# Worked example with films that contain arsenic and their band gap and ionisation energy

In this example we computed the band gap and ionisation energy of 12 films that contain arsenic. Every calculation used r2SCAN and was run in VASP.

| crystal | crystal structure | film | band gap (eV) | ionisation energy (eV) |
|---|---|---|---|---|
| RhAsTe(001) | P2_13 | 12.3 Å | 0.225 | 4.931 |
| Al2GaAs3(010) | Imm2 | 6.1 Å | 0.636 | 5.434 |
| Al3SbAs2(110) | – | 12 Å, Sb at the surface | 0.721 | 4.949 |
| Ga2BSbAs2(11-20) | P3m1 | 9.7 Å | 0.840 | 5.001 |
| AlGaIn4As6(010) | Cm | 12.6 Å | 1.070 | 5.082 |
| In5Sb2As3(100) | I-4m2 | 4.4 Å | 1.192 | 4.931 |
| AlInAs2(11-20) | P3m1 | 6.2 Å | 1.193 | 5.537 |
| Al4AsP3(010) | Cm | 9.8 Å | 1.319 | 5.863 |
| GaAlAs2(100) | Pmn2_1 | 8.0 Å | 1.413 | 5.447 |
| Al4Sb3As(11-20) | R3m | 4.3 Å | 1.869 | 5.527 |
| Ga4CdAs4S(11-20) | R3m | 4.0 Å | 2.078 | 5.583 |
| KAsF6(11-20) | R-3 | 7.4 Å | 6.503 | 10.133 |

Next we compared the ionisation energy with the band gap. Crystals with a higher ionisation energy mostly had a larger band gap as well, though not in every case. The trend did not hold for every pair. Al2GaAs3(010) had the higher ionisation energy (5.434 eV against 4.931 eV), yet its band gap (0.636 eV) was smaller than that of In5Sb2As3(100) (1.192 eV).